This table lists 11 films with (100) faces that contain oxygen together with their electron affinity, minimum direct gap and ionisation energy, each computed with PBE as implemented in SIESTA. All structures had been optimised with PBEsol before the present calculations.

| crystal | crystal structure | film | electron affinity (eV) | minimum direct gap (eV) | ionisation energy (eV) |
|---|---|---|---|---|---|
| HfSnO4(100) | Cmmm | 6.8 Å | 5.84 | 1.8 | 7.628 |
| SiGeO4(100) | Cmmm | 12.1 Å | 5.28 | 2.7 | 7.959 |
| GaPO4(100) | I-4 | 4.9 Å | 5.05 | 3.1 | 8.136 |
| TaNbO5(100) | Pmn2_1 | 3.8 Å | 3.84 | 2.8 | 6.556 |
| HfGeO4(100) | I-4m2 | 5.7 Å | 3.72 | 2.7 | 6.270 |
| HfO2(100) | rutile | 9.6 Å | 3.35 | 4.3 | 7.595 |
| SrCaTi2O6(100) | I-42m | 5.4 Å | 2.12 | 3.3 | 5.385 |
| ZrO2(100) | P4_2/nmc | 9.0 Å | 1.99 | 3.0 | 4.994 |
| Sr2ZrTiO6(100) | I4/m | 5.6 Å | 1.36 | 3.6 | 4.976 |
| SrHfO3(100) | I4/mcm | 5.7 Å | 0.89 | 4.2 | 4.865 |
| CsCNO(100) | Pnma | 7.8 Å | 0.67 | 4.9 | 5.535 |

The electron affinity is largest for HfSnO4(100), at 5.84 eV, and smallest for CsCNO(100), at 0.67 eV. On the whole, the data show a positive tendency, with a larger electron affinity mostly found alongside a higher ionisation energy. One exception is GaPO4(100) relative to HfSnO4(100). The ionisation energy is 8.136 eV for GaPO4(100) and 7.628 eV for HfSnO4(100), but the electron affinity of GaPO4(100), 5.05 eV, is smaller than the 5.84 eV of HfSnO4(100). The ionisation energy of HfSnO4(100) (7.628 eV) is very close to that of HfO2(100) (7.595 eV), whereas their electron affinities are distinctly different, at 5.84 eV and 3.35 eV respectively.